# Volume per atom, density and minimum direct gap of crystals of space group Pa-3

For 11 crystals of space group Pa-3, the volume per atom, density and minimum direct gap were calculated with PBE using VASP 6.6.1, and the results are collected in the table. The column for mean atomic mass was filled in from the formulas, not from the calculations.

```
crystal,volume per atom (Å³),mean atomic mass (u),density (g/cm³),minimum direct gap (eV)
FeS2,13.15,40.0,5.0,0.514
CdSe2,25.59,90.1,5.8,0.730
HfS2,20.71,80.9,6.5,0.733
MgTe2,29.89,93.2,5.2,1.129
PtP2,15.83,85.7,9.0,1.471
SrTe2,41.81,114.3,4.5,1.697
TiO2,9.80,26.6,4.5,1.711
ZnS2,17.97,43.2,4.0,1.768
CaTe2,36.63,98.4,4.5,1.794
SnSe2O6,16.38,41.4,4.2,2.599
MgF2,10.42,20.8,3.3,6.693
```

Of the crystals in the table, PtP2 had the highest density, at 9.0 g/cm³, and MgF2 the lowest density, at 3.3 g/cm³. Across the table, the density was generally lower for crystals whose minimum direct gap was larger. The tendency did not hold for PtP2 and FeS2. Although the minimum direct gap of PtP2 was larger (1.471 eV, compared with 0.514 eV), its density came out higher (9.0 g/cm³, compared with 5.0 g/cm³).